For 13 crystals with the rock-salt structure I calculated the volumes per atom with AM05, using SIESTA. The results are in the table. The mean atomic mass did not need a calculation and simply followed from the chemical formula.

| crystal | volume per atom (Å³) | mean atomic mass (u) |
|---|---|---|
| NaF | 12.83 | 21.0 |
| CsF | 27.52 | 76.0 |
| NiH | 6.16 | 29.9 |
| NaCl | 23.14 | 29.2 |
| LaSb | 33.80 | 130.3 |
| YP | 22.03 | 59.9 |
| YN | 14.38 | 51.5 |
| SnS | 24.32 | 75.4 |
| LiBr | 20.77 | 43.4 |
| ScSb | 24.67 | 83.4 |
| YSb | 28.71 | 105.3 |
| ZnTe | 22.42 | 96.5 |
| AgBr | 23.51 | 93.9 |

LaSb had the largest volume per atom in the table (33.80 Å³), and NiH had the smallest volume per atom (6.16 Å³). There was a general tendency for a larger volume per atom to go with a higher mean atomic mass.

This did not hold for CsF compared with ZnTe. With a larger volume per atom of 27.52 Å³ against 22.42 Å³, CsF still had a lower mean atomic mass, 76.0 u against 96.5 u. With only one element replaced by the next one down its group, the volume per atom went up each time (ScSb 24.67 Å³, YSb 28.71 Å³, LaSb 33.80 Å³). A close pair in volume per atom was NaCl and AgBr, at 23.14 Å³ and 23.51 Å³. Their mean atomic mass was not close at all: 29.2 u and 93.9 u. Taking only the 3 crystals that contain antimony, I got a mean volume per atom of 29.06 Å³. The others gave a mean of 19.71 Å³.